This table holds the bulk modulus, mean nearest-neighbour distance and density of 16 crystals of four elements, calculated with SevenNet-l3i5 in SevenNet 0.13.0.

| crystal | structure | bulk modulus (GPa) | mean nearest-neighbour distance (Å) | density (g/cm³) |
|---|---|---|---|---|
| SnPb3Te3S | P4/mmm | 38.9 | 3.1055 | 7.310 |
| Pt4PbBi2Sb | Pmm2 | 100.0 | 2.8121 | 13.774 |
| Li4CuAgSb2 | R3m | 48.4 | 2.7775 | 5.341 |
| BaSrNF | R3m | 43.2 | 2.6953 | 4.973 |
| MgMn2Ni4Si | R-3m | 124.5 | 2.4244 | 6.784 |
| Bi4AsBrO4 | C2/m | 38.7 | 2.4229 | 8.608 |
| Al2Ga4As3P3 | P3m1 | 66.5 | 2.4162 | 4.059 |
| Ba2SrZr3O9 | P4/mmm | 150.1 | 2.2850 | 5.681 |
| BaSrHf2O6 | P4/mmm | 160.7 | 2.2487 | 7.754 |
| GaCu2IN2 | I-4m2 | 113.9 | 2.1821 | 6.910 |
| AlGa3Ag4O8 | R-3m | 142.4 | 2.0130 | 6.742 |
| ScZn2Al3O8 | Cm | 180.5 | 1.9155 | 4.317 |
| LaYAl2O6 | P2_1/c | 104.4 | 1.8659 | 4.657 |
| Hf2SiSnO8 | I-4m2 | 195.5 | 1.8564 | 7.171 |
| MgZn2SiO5 | P4/nmm | 150.9 | 1.8202 | 4.447 |
| LaYSi2O7 | C2/c | 126.9 | 1.7675 | 4.204 |

Hf2SiSnO8 has the highest bulk modulus in the table, 195.5 GPa, and Bi4AsBrO4 has the lowest bulk modulus, 38.7 GPa. Sorting by bulk modulus roughly reverses the order by mean nearest-neighbour distance, since higher bulk moduli tend to come with smaller mean nearest-neighbour distances. One pair that does not fit is Ba2SrZr3O9 (bulk modulus 150.1 GPa, mean nearest-neighbour distance 2.2850 Å) and LaYAl2O6 (bulk modulus 104.4 GPa, mean nearest-neighbour distance 1.8659 Å). The bulk modulus of Ba2SrZr3O9 is higher, and still its mean nearest-neighbour distance is larger.